Defect formation energy and outward shift of the neighbours across point defects in crystals that contain zirconium

UPET 0.3.1 calculations at the PET-OMAD-S level gave the defect formation energy and outward shift of the neighbours of the 8 point defects in crystals that contain zirconium listed here.

\begin{tabular}{lrrrr}
\hline
crystal & crystal structure & defect & defect formation energy (eV) & mean outward shift of neighbours (Å) \\
\hline
ZrTi3Si8 & Amm2 & Si vacancy (next to 2 Si, 4 Ti and 2 Zr), cell of 35 atoms & 1.242 & -0.046 \\
ZrAl3 & I4/mmm & Al vacancy (site 1 of 3), cell of 39 atoms & 1.606 & -0.030 \\
ZrSnSe2S2 & P-4 & Sn vacancy (next to 4 S), cell of 23 atoms & 2.803 & -0.877 \\
Zr2TaC & P6\_3/mmc & Zr vacancy, cell of 31 atoms & 4.934 & 0.118 \\
ZrHf3Mo8 & R3m & Hf vacancy (next to 3 Hf, 12 Mo and 1 Zr), cell of 35 atoms & 4.957 & -0.002 \\
ZrW2 & cubic Laves & Zr vacancy, cell of 23 atoms & 5.101 & 0.000 \\
Zr4HfC2N3 & R3m & Zr vacancy (site 1 of 4), cell of 29 atoms & 5.820 & 0.101 \\
Zr3Ta3Al2C4 & P-3m1 & Ta vacancy (6-fold site), cell of 35 atoms & 6.896 & 0.074 \\
\hline
\end{tabular}

The largest outward shift of the neighbours belongs to the Zr vacancy in Zr2TaC, the smallest to the Sn vacancy in ZrSnSe2S2. Where the outward shift of the neighbours is larger, the defect formation energy is mostly higher as well. The Zr vacancy in Zr2TaC runs against this: its outward shift of the neighbours is larger than that of the Zr vacancy in ZrW2 (0.118 Å against 0.000 Å), but its defect formation energy is lower (4.934 eV against 5.101 eV). Averaged over the 3 crystals that contain carbon, the outward shift of the neighbours is 0.098 Å. The remaining crystals average −0.191 Å.

The pure elements serve as the reservoir for exchanged atoms, and every defect is neutral.